Computed density of states near the Fermi level and defect formation energy of point defects in crystals that contain aluminium

All values in this table were calculated with r2SCAN, using GPAW. It covers the density of states near the Fermi level and defect formation energy of 14 point defects in crystals that contain aluminium.

| crystal | crystal structure | defect | DOS within 0.4 eV of the Fermi level (states/eV per atom) | defect formation energy (eV) |
|---|---|---|---|---|
| NbAlWC | P6_3mc | W vacancy, cell of 31 atoms | 0.348 | 1.356 |
| Ta3AlC2 | P6_3/mmc | Ta vacancy (3-fold site), cell of 47 atoms | 0.235 | 3.508 |
| TiNbAlC | P-6m2 | He interstitial, cell of 33 atoms | 0.325 | 3.124 |
| TiAl6W | Cmmm | Al vacancy (site 3 of 3), cell of 31 atoms | 0.340 | 1.718 |
| MgAlB4 | Immm | Al vacancy, cell of 23 atoms | 0.200 | 2.003 |
| TaNb2Al9 | Immm | Nb vacancy, cell of 35 atoms | 0.200 | 2.813 |
| SrAl4 | I4/mmm | Sr vacancy, cell of 24 atoms | 0.255 | 2.796 |
| NaAlSi | P4/nmm | Na-on-Al antisite, cell of 24 atoms | 0.203 | 1.656 |
| AlCo | CsCl type | Co vacancy, cell of 31 atoms | 0.362 | 1.279 |
| TiAlWC | P-6m2 | W-on-Ti antisite, cell of 32 atoms | 0.443 | 1.498 |
| BaAl9Fe2 | P6/mmm | Al vacancy (10-fold site), cell of 23 atoms | 0.510 | 2.080 |
| Al4W | Cm | W-on-Al antisite (site 6 of 7), cell of 30 atoms | 0.285 | 0.841 |
| Al2PN | R-3m | Al-on-P antisite, cell of 28 atoms | 0.129 | 1.094 |
| TiAl3 | C2/m | Ti vacancy, cell of 23 atoms | 0.577 | 2.255 |

The defect formation energy ranged from 0.841 eV for the W-on-Al antisite in Al4W to 3.508 eV for the Ta vacancy in Ta3AlC2. No clear relation between the density of states near the Fermi level and the defect formation energy was found in this table.

All defects were neutral, and their energies referred to atoms exchanged with the pure elements.